Band gap and effective hole mass of crystals of space group P4/mmm

For 6 crystals of space group P4/mmm, the band gap and effective hole mass were calculated with PBE. The program used was CP2K 2026.2. The table below shows the results. The mean atomic mass in the table is not a result of the calculations. It follows directly from the chemical formula.

```
crystal     mean atomic mass (u)  band gap (eV)  hole mass (mₑ)
KScTi2O6                      28            1.3            1.43
KYTi2O6                       32            1.6            1.42
CaZrAl2O6                     28            1.8            0.78
TaInSn2O6                     63            1.5            0.68
ZrPbSeO2                      82            1.0            0.18
Rb2CaSnBr6                    81            1.3            0.15
```

The table shows a tendency for the band gap to decrease as the mean atomic mass increases. Some crystals do not fit this tendency. The tendency does not hold for KYTi2O6 and KScTi2O6. For KYTi2O6, the mean atomic mass is 32 u and the band gap is 1.6 eV. For KScTi2O6, they are 28 u and 1.3 eV. So KYTi2O6 has the higher mean atomic mass but the larger band gap.

These calculations say nothing about whether every crystal listed can actually be made. Some are known only from calculations.